To get a feel for how such data can be read, we start from a table of 17 crystals that contain lanthanum. Their volume per atom and density were calculated with PET-OMat-S in UPET. The values of mean atomic mass are not outcomes of the calculations but follow from the formula of each crystal.

```
crystal,volume per atom (Å³),mean atomic mass (u),density (g/cm³)
LaYAl2O6 (I-42m),10.7,37.78,5.8
LaFeO3 (R3m),12.6,48.55,6.4
LaTiTaO6 (P312),13.8,51.52,6.2
LaYAl4 (F-43m),21.5,55.96,4.3
LaCo2Si2 (I4/mmm),16.1,62.59,6.4
LaNiSi2 (Cmcm),18.0,63.44,5.8
LaYN2 (P4/mmm),16.8,63.96,6.3
LaSn2BiO6 (R-3),17.6,68.13,6.4
La4NiS6O (P6_3mc),21.9,68.56,5.2
LaNi2SiSn (I4mm),18.6,80.62,7.2
LaPd2Si (R-3m),20.4,94.96,7.7
LaNi2SiPb (I4mm),19.3,98.32,8.5
La2NiSiTe6 (P4/mmm),29.1,113.02,6.4
La3Zn2Tl (P-3m1),28.5,125.31,7.3
LaIr3SiGe (P6_3/mmc),17.5,136.05,12.9
LaGePb (P-6m2),29.2,139.58,7.9
LaSnPb2 (P4/mmm),29.9,168.00,9.3
```

Reading down the column, we find that the volume per atom is largest for LaSnPb2, at 29.9 Å³, and smallest for LaYAl2O6, at 10.7 Å³. As a rule of thumb for this table, a larger volume per atom mostly comes with a higher mean atomic mass, even if not every pair of crystals follows it.

We should not expect the rule to hold for every pair. For LaYAl4 and LaIr3SiGe, the volume per atom values are 21.5 Å³ and 17.5 Å³, so LaYAl4 has the larger one, but the mean atomic mass values are 55.96 u and 136.05 u, and the mean atomic mass of LaYAl4 is lower. The tendency also fails for La4NiS6O compared with LaNi2SiPb. Here La4NiS6O is the crystal with the larger volume per atom (21.9 Å³ versus 19.3 Å³), and still its mean atomic mass is lower, since it comes to 68.56 u, whereas LaNi2SiPb has 98.32 u. If we separate the crystals that contain lead from the others, we find a mean volume per atom of 26.1 Å³ for these 3 and 18.8 Å³ for the remaining ones.